### Computed density and mean nearest-neighbour distance in crystals that contain hafnium

The table below lists the density and mean nearest-neighbour distance of 13 crystals that contain hafnium, which I calculated with PBEsol in VASP.

```
crystal        structure  density (g/cm³)  mean nearest-neighbour distance (Å)
HfTi2SnO8           P3m1             2.70                                1.823
HfGaP2F            P-6m2             5.87                                2.322
ZrHfTi2Si4            Pm             6.29                                2.519
HfSnTe2S2           Imma             6.41                                2.645
Zr2HfTi4TaSi8         Cm             6.41                                2.506
ZrHf2NbO8          I-42m             8.57                                2.034
ScZrHf2N            Cmcm             9.28                                2.359
Hf5S4               I4/m             9.93                                2.615
HfAlW              P-6m2            12.47                                2.713
Li3Hf2Ir3B           R3m            13.16                                2.211
Hf2Ta2NbCN4           Cm            13.30                                2.170
Hf8C3N3               Cm            13.32                                2.228
HfTaN             Pmn2_1            14.88                                2.168
```

Knowing the mean nearest-neighbour distance of a crystal in this table tells us little about its density. Of the crystals in the table, HfTaN has the highest density (14.88 g/cm³) and HfTi2SnO8 the lowest (2.70 g/cm³). Of the crystals in the table, 3 contain titanium. Their mean density is 5.13 g/cm³, against 10.72 g/cm³ for the remaining ones.